We calculated the mean nearest-neighbour distance, maximum zone-centre phonon frequency without LO shift, formation energy and minimum optical phonon frequency of 10 crystals of space group P6_3/mmc with r2SCAN+D3(BJ)-ATM in the unnamed code and give the results in the table.

```json
[
  {"crystal": "LiScO2", "mean nearest-neighbour distance (Å)": 1.8485, "max. phonon at Γ, no LO shift (cm⁻¹)": 944, "formation energy (eV/atom)": -3.10, "min. optical phonon at Γ (cm⁻¹)": -142},
  {"crystal": "LaAgO2", "mean nearest-neighbour distance (Å)": 2.1335, "max. phonon at Γ, no LO shift (cm⁻¹)": 627, "formation energy (eV/atom)": -2.37, "min. optical phonon at Γ (cm⁻¹)": 23},
  {"crystal": "CuScO2", "mean nearest-neighbour distance (Å)": 1.8914, "max. phonon at Γ, no LO shift (cm⁻¹)": 752, "formation energy (eV/atom)": -2.61, "min. optical phonon at Γ (cm⁻¹)": 51},
  {"crystal": "InSe", "mean nearest-neighbour distance (Å)": 2.6449, "max. phonon at Γ, no LO shift (cm⁻¹)": 228, "formation energy (eV/atom)": -0.67, "min. optical phonon at Γ (cm⁻¹)": 16},
  {"crystal": "TaS2", "mean nearest-neighbour distance (Å)": 2.4677, "max. phonon at Γ, no LO shift (cm⁻¹)": 406, "formation energy (eV/atom)": -1.28, "min. optical phonon at Γ (cm⁻¹)": 19},
  {"crystal": "ScAuO2", "mean nearest-neighbour distance (Å)": 2.0589, "max. phonon at Γ, no LO shift (cm⁻¹)": 700, "formation energy (eV/atom)": -2.45, "min. optical phonon at Γ (cm⁻¹)": 45},
  {"crystal": "RbScO2", "mean nearest-neighbour distance (Å)": 2.2413, "max. phonon at Γ, no LO shift (cm⁻¹)": 616, "formation energy (eV/atom)": -2.70, "min. optical phonon at Γ (cm⁻¹)": -110},
  {"crystal": "LaGaAu", "mean nearest-neighbour distance (Å)": 2.8619, "max. phonon at Γ, no LO shift (cm⁻¹)": 177, "formation energy (eV/atom)": -0.85, "min. optical phonon at Γ (cm⁻¹)": 64},
  {"crystal": "WSe2", "mean nearest-neighbour distance (Å)": 2.5303, "max. phonon at Γ, no LO shift (cm⁻¹)": 310, "formation energy (eV/atom)": -0.62, "min. optical phonon at Γ (cm⁻¹)": 20},
  {"crystal": "LaCuO2", "mean nearest-neighbour distance (Å)": 1.9541, "max. phonon at Γ, no LO shift (cm⁻¹)": 715, "formation energy (eV/atom)": -2.50, "min. optical phonon at Γ (cm⁻¹)": 29}
]
```

Here the ranking by mean nearest-neighbour distance turns the ranking by maximum zone-centre phonon frequency without LO shift around completely, with no crystal out of place. The mean nearest-neighbour distance ranges from 1.8485 Å for LiScO2 up to 2.8619 Å for LaGaAu. When a frequency in this table is negative, it should be read as imaginary. The presence of an imaginary frequency tells us that this form of the structure is not stable.